# Calculated lattice parameter a and band gap for crystals of space group Pmn2_1 that contain oxygen

Calculations with WC in SIESTA give the lattice parameter a and band gap shown here. The set holds 10 crystals of space group Pmn2_1 that contain oxygen.

```
crystal  a (Å)  band gap (eV)
HfWO5     3.84          0.761
FeHO2     2.77          0.000
HfWO4     3.01          0.000
GeSnO4    3.12          0.394
YHO2      3.49          4.992
WSnO5     3.79          0.790
TaVO5     3.73          1.572
AlHO2     2.85          6.062
TiWO5     3.80          0.567
InHO2     3.32          1.820
```

Compare the two ends. HfWO5 shows the largest lattice parameter a, 3.84 Å. FeHO2 shows the smallest lattice parameter a, 2.77 Å. Knowing the lattice parameter a of a crystal here does not help predict its band gap.